**Single layers and their calculated ionisation energy, band gap and electron affinity**

Listed below are the ionisation energy, band gap and electron affinity of 14 single layers, as calculated in PySCF with LDA. The crystal structures used in these calculations had previously been relaxed with rev-vdW-DF2.

```
crystal	ionisation energy (eV)	band gap (eV)	electron affinity (eV)
PtSn3Se8	6.1	0.89	5.160
Sb4Te3Se3	5.1	0.48	4.586
Ge2TeSe	4.4	0.58	3.853
Ag2ReCl6	6.2	0.44	5.793
PtSnSe2S2	5.6	0.79	4.774
MnCdCl4	6.7	1.99	4.711
GeC	4.8	1.96	2.823
WSe2	5.1	1.65	3.478
PbBi2Te4	5.6	0.97	4.618
MoSe2	5.4	1.54	3.870
MoCl3	5.4	0.21	5.185
Ge2Sb2S5	5.6	0.60	5.000
GeI2	6.2	2.10	4.108
SnO	5.7	2.94	2.735
```

Of the crystals in the table, SnO has the largest band gap (2.94 eV) and MoCl3 the smallest (0.21 eV). The electron affinity and the band gap tend to move in opposite directions: crystals with a larger electron affinity mostly show a smaller band gap. The tendency does not hold for MnCdCl4 and Ge2TeSe. The electron affinity is 4.711 eV for MnCdCl4 and 3.853 eV for Ge2TeSe, but the band gap of MnCdCl4, 1.99 eV, is larger than the 0.58 eV of Ge2TeSe.